# Calculated band gaps of crystals of three elements

For 14 crystals of three elements, the band gaps were calculated with G0W0@PBE, using VASP. The results are collected in the following table. The calculations started from structures that had already been relaxed with PBEsol. The column with the mean atomic mass did not come from the calculations but from the formulas.

| crystal | structure | band gap (eV) | mean atomic mass (u) |
|---|---|---|---|
| ScBN2 | R3m | 3.54 | 20.9 |
| Mg3PCl3 | Pm-3m | 3.82 | 30.0 |
| MgZnO2 | Cmmm | 3.82 | 30.4 |
| HfSiO4 | P-6m2 | 7.07 | 45.1 |
| Al4As3P | R3m | 2.05 | 45.5 |
| B2SbAs | R3m | 1.12 | 54.6 |
| Rb2SnCl6 | Fm-3m | 5.01 | 55.8 |
| Ga3InP4 | R3m | 1.91 | 56.0 |
| Hf3SiO8 | P-4m2 | 3.24 | 57.6 |
| K4HgP2 | R-3m | 1.88 | 59.8 |
| Cu2BrCl | P3m1 | 1.47 | 60.6 |
| AlAuO2 | P6_3/mmc | 1.74 | 64.0 |
| MgCdSe2 | P3m1 | 2.42 | 73.7 |
| LiTaSe2 | P6_3/mmc | 0.97 | 86.5 |

The largest band gap in the table was that of HfSiO4, 7.07 eV, and the smallest was that of LiTaSe2, 0.97 eV. Where the band gap was larger, the mean atomic mass was mostly lower. This did not hold for MgCdSe2 and B2SbAs. The band gap of MgCdSe2 was larger (2.42 eV against 1.12 eV), while its mean atomic mass was higher (73.7 u against 54.6 u). For the 4 crystals that contain oxygen, the mean band gap was 3.97 eV. For the rest of the table it was 2.42 eV.